**Calculated transverse speed of sound and longitudinal speed of sound of crystals of space group Amm2**

What follows is a table of 15 crystals of space group Amm2 together with their transverse speed of sound and longitudinal speed of sound. The values are not measured but calculated, using PET-OMat-S as implemented in UPET. The mean atomic mass is listed alongside the calculated values, although it follows simply from the composition given by the formula.

```json
[
  {"crystal": "Hg4TeSeS2", "transverse speed of sound (km/s)": 1.346, "mean atomic mass (u)": 134.1, "longitudinal speed of sound (km/s)": 2.9},
  {"crystal": "In3Ag5", "transverse speed of sound (km/s)": 1.421, "mean atomic mass (u)": 110.5, "longitudinal speed of sound (km/s)": 3.1},
  {"crystal": "Ta3Nb4W2Mo", "transverse speed of sound (km/s)": 1.882, "mean atomic mass (u)": 137.8, "longitudinal speed of sound (km/s)": 4.5},
  {"crystal": "Zn2CdNiO4", "transverse speed of sound (km/s)": 1.921, "mean atomic mass (u)": 45.7, "longitudinal speed of sound (km/s)": 4.9},
  {"crystal": "PdPtSi", "transverse speed of sound (km/s)": 1.975, "mean atomic mass (u)": 109.9, "longitudinal speed of sound (km/s)": 4.5},
  {"crystal": "CaZn2CdO4", "transverse speed of sound (km/s)": 2.110, "mean atomic mass (u)": 43.4, "longitudinal speed of sound (km/s)": 5.1},
  {"crystal": "Cu5RhMo2", "transverse speed of sound (km/s)": 2.143, "mean atomic mass (u)": 76.6, "longitudinal speed of sound (km/s)": 4.9},
  {"crystal": "Ti3Mn3InP", "transverse speed of sound (km/s)": 2.837, "mean atomic mass (u)": 56.8, "longitudinal speed of sound (km/s)": 5.5},
  {"crystal": "Co9Rh", "transverse speed of sound (km/s)": 3.079, "mean atomic mass (u)": 63.3, "longitudinal speed of sound (km/s)": 5.3},
  {"crystal": "GaIn3N4", "transverse speed of sound (km/s)": 3.124, "mean atomic mass (u)": 58.8, "longitudinal speed of sound (km/s)": 5.7},
  {"crystal": "Hf2Co4Si3Ge", "transverse speed of sound (km/s)": 3.152, "mean atomic mass (u)": 75.0, "longitudinal speed of sound (km/s)": 5.7},
  {"crystal": "Ti2Al5Ag", "transverse speed of sound (km/s)": 3.772, "mean atomic mass (u)": 42.3, "longitudinal speed of sound (km/s)": 6.6},
  {"crystal": "Si7Sn", "transverse speed of sound (km/s)": 4.109, "mean atomic mass (u)": 39.4, "longitudinal speed of sound (km/s)": 7.0},
  {"crystal": "Nb3CN2", "transverse speed of sound (km/s)": 4.474, "mean atomic mass (u)": 53.1, "longitudinal speed of sound (km/s)": 8.0},
  {"crystal": "TiPN3", "transverse speed of sound (km/s)": 4.882, "mean atomic mass (u)": 24.2, "longitudinal speed of sound (km/s)": 9.4}
]
```

The highest longitudinal speed of sound in the table belongs to TiPN3 and the lowest to Hg4TeSeS2, the two values being 9.4 km/s and 2.9 km/s. The longitudinal speed of sound and the transverse speed of sound tend to go together: where the longitudinal speed of sound is higher, the transverse speed of sound is mostly higher as well. Compare Zn2CdNiO4 and PdPtSi. Although the longitudinal speed of sound of Zn2CdNiO4 is higher (4.9 km/s against 4.5 km/s), its transverse speed of sound (1.921 km/s) is lower than the 1.975 km/s of PdPtSi. A mean longitudinal speed of sound of 7.7 km/s is found for the 3 crystals that contain nitrogen, and of 5.0 km/s for the rest.